Table of density of states near the Fermi level and defect formation energy for point defects in crystals that contain tungsten

Listed here are 8 point defects in crystals that contain tungsten together with their density of states near the Fermi level and defect formation energy, as calculated in VASP at the r2SCAN level.

| crystal | crystal structure | defect | DOS within 0.4 eV of the Fermi level (states/eV per atom) | defect formation energy (eV) |
|---|---|---|---|---|
| Ir3W | P6_3/mmc | N interstitial, cell of 25 atoms | 0.6 | 3.3 |
| WMo | C2/m | Mo vacancy (next to 4 Mo and 4 W), cell of 23 atoms | 0.5 | 3.4 |
| Ti3Al8W | Amm2 | W-on-Ti antisite (site 1 of 3), cell of 36 atoms | 0.5 | 1.4 |
| WN | WC type | C interstitial, cell of 37 atoms | 0.4 | 2.6 |
| TaWMoP3 | P3m1 | Ta interstitial, cell of 25 atoms | 0.4 | 6.9 |
| IrWO4 | I4_1md | Ir-on-W antisite, cell of 24 atoms | 0.4 | 2.6 |
| SrW4O12 | Im-3m | W vacancy, cell of 33 atoms | 0.3 | 13.3 |
| WMo2C3 | P-6m2 | H interstitial, cell of 25 atoms | 0.2 | 0.6 |

The defect formation energy shows no obvious dependence on the density of states near the Fermi level across the table. In terms of density of states near the Fermi level, the N interstitial in Ir3W comes top with 0.6 states/eV per atom and the H interstitial in WMo2C3 bottom with 0.2 states/eV per atom.

Only neutral defects are considered, and the pure elements serve as the source and sink of atoms for their energies.